# Table of Fermi velocity and density of states near the Fermi level for crystals of three elements

The Fermi velocity and density of states near the Fermi level of 11 crystals of three elements were calculated with PBEsol in VASP and are tabulated below.

| crystal | structure | mean Fermi velocity (×10⁵ m/s) | DOS within 0.2 eV of the Fermi level (states/eV per atom) |
|---|---|---|---|
| NbGaNi2 | P4/mmm | 4.496 | 0.682 |
| TiFeSb | half-Heusler | 1.861 | 1.164 |
| MgIr2Ge | Heusler | 3.136 | 0.339 |
| LaPd2Si | R-3m | 5.748 | 0.515 |
| Nb2GaC | R-3m | 4.881 | 0.437 |
| In2SbAs | P-4m2 | 9.605 | 0.409 |
| LiGa2Ni | Heusler | 9.721 | 0.242 |
| MgAlAg2 | Heusler | 12.958 | 0.209 |
| Ti2AlMo | Heusler | 3.163 | 0.708 |
| ZnSnSe2 | P4/mmm | 8.371 | 0.224 |
| AlNiCu | half-Heusler | 7.201 | 0.530 |

In most cases the Fermi velocity is lower where the density of states near the Fermi level is higher. The tendency does not hold for AlNiCu and MgIr2Ge: the density of states near the Fermi level of AlNiCu is higher (0.530 states/eV per atom against 0.339 states/eV per atom), while its Fermi velocity is higher (7.201 ×10⁵ m/s against 3.136 ×10⁵ m/s). Among these crystals the density of states near the Fermi level is highest for TiFeSb (1.164 states/eV per atom) and lowest for MgAlAg2 (0.209 states/eV per atom).